### The band gap, elastic constant C44, Debye temperature and Poisson's ratio of crystals that contain arsenic from calculation

Using the unnamed code and r2SCAN, we determined the band gap, elastic constant C44, Debye temperature and Poisson's ratio of 11 crystals that contain arsenic. The table summarizes these results.

| crystal | structure | band gap (eV) | C44 (GPa) | elastic Debye temperature (K) | Poisson's ratio |
|---|---|---|---|---|---|
| In6SbAs5 | P3m1 | 0.0 | 24 | 234.2 | 0.292 |
| In4As3P | P-43m | 0.3 | 40 | 260.4 | 0.286 |
| LiGa3As2Se2 | P-4m2 | 1.2 | 29 | 290.1 | 0.264 |
| In5AsP4 | I-4 | 0.8 | 44 | 291.0 | 0.285 |
| Al2InAs2P | P3m1 | 1.8 | 36 | 363.8 | 0.266 |
| ZnGa2SiAs4 | I-42m | 1.3 | 62 | 364.9 | 0.234 |
| Al4SbAs2P | P-42m | 1.0 | 55 | 396.1 | 0.255 |
| LiZnAs | half-Heusler | 1.2 | 52 | 400.5 | 0.194 |
| AlGaBAs3 | P3m1 | 0.5 | 50 | 421.0 | 0.232 |
| NiAs2 | Pa-3 | 0.0 | 56 | 421.7 | 0.253 |
| Ga5AsP4 | I-4 | 1.8 | 70 | 428.2 | 0.230 |

The Poisson's ratio ranged from 0.194 for LiZnAs to 0.292 for In6SbAs5. The data showed a general tendency for the Debye temperature to be lower where the Poisson's ratio was higher. One deviation concerned NiAs2 and LiZnAs. Although NiAs2 had the higher Poisson's ratio, with 0.253 against 0.194, its Debye temperature (421.7 K) was higher than that of LiZnAs (400.5 K). The 4 crystals that contain indium had a mean Poisson's ratio of 0.282, compared with 0.237 for the others. It should be kept in mind that such calculations did not determine whether each of these crystals can be made, as some are purely hypothetical.